In the table that follows, each of 9 point defects in crystals that contain nickel is listed with its maximum shift of a host atom, outward shift of the neighbours and defect formation energy, as calculated in MACE with MACE-MPA-0.

| crystal | crystal structure | defect | max. shift of a host atom (Å) | mean outward shift of neighbours (Å) | defect formation energy (eV) |
|---|---|---|---|---|---|
| ZrZnNi4 | F-43m | Ni-on-Zr antisite, cell of 24 atoms | 0.24 | −0.1 | 3.090 |
| Ni3Pb2S2 | R-3m | S vacancy, cell of 27 atoms | 0.23 | 0.0 | 2.435 |
| Al5Co2Ni3 | Cmmm | Al-on-Ni antisite (site 1 of 2), cell of 40 atoms | 0.14 | 0.1 | 1.727 |
| SrGa2NiPt | P4/nmm | Ni-on-Ga antisite (4-fold site), cell of 30 atoms | 0.10 | 0.0 | 1.109 |
| CoNiPt | P3m1 | Ni vacancy, cell of 26 atoms | 0.04 | 0.0 | 1.529 |
| CaNi2P2 | I4/mmm | Ca vacancy, cell of 24 atoms | 0.02 | 0.0 | 2.977 |
| NiCu3 | Cmmm | Cu-on-Ni antisite, cell of 32 atoms | 0.02 | 0.0 | −0.033 |
| AlCoNiRu | F-43m | Al-on-Ni antisite, cell of 32 atoms | 0.01 | 0.0 | −1.689 |
| CoNi | R-3m | Co-on-Ni antisite, cell of 32 atoms | 0.01 | 0.0 | −0.074 |

Of all the crystals in the table, the Ni-on-Zr antisite in ZrZnNi4 has the highest defect formation energy, 3.090 eV, and the Al-on-Ni antisite in AlCoNiRu the lowest, −1.689 eV. Broadly speaking, the crystals with a larger maximum shift of a host atom are also those with a higher defect formation energy, though the link is a tendency rather than a rule. A case that runs against it is the Ni-on-Ga antisite in SrGa2NiPt, whose maximum shift of a host atom of 0.10 Å exceeds the 0.02 Å of the Ca vacancy in CaNi2P2, while its defect formation energy of 1.109 eV is lower than the value for the Ca vacancy in CaNi2P2, 2.977 eV. Taking the 4 crystals that contain cobalt as one group, we find a mean defect formation energy of 0.373 eV, and for all other crystals 1.916 eV. The defects are neutral, and their energies refer to atoms exchanged with the pure elements.